For 9 crystals of three elements, the densities of states near the Fermi level were calculated with LAK in VASP. The values are given below. Prior to these calculations, all structures had been relaxed with PBEsol. Values of mean atomic mass follow directly from the chemical formula.

```
crystal   structure  mean atomic mass (u)  DOS within 0.2 eV of the Fermi level (states/eV per atom)
ZrHf2C3        Immm                  80.7                                                       0.11
CoNi2Si6       Immm                  38.3                                                       0.12
Pt6Si2Ge       P31m                 144.4                                                       0.17
TaSiC2         Pmm2                  58.3                                                       0.29
VCoO4          Cmmm                  29.0                                                       0.30
Ta5CN4         R-3m                  97.3                                                       0.35
MoSiC          I4mm                  45.3                                                       0.36
Al2Cu2Rh        R3m                  56.8                                                       0.43
WMoN         I4_1md                  97.9                                                       0.56
```

No tendency linking the mean atomic mass to the density of states near the Fermi level can be made out from these values.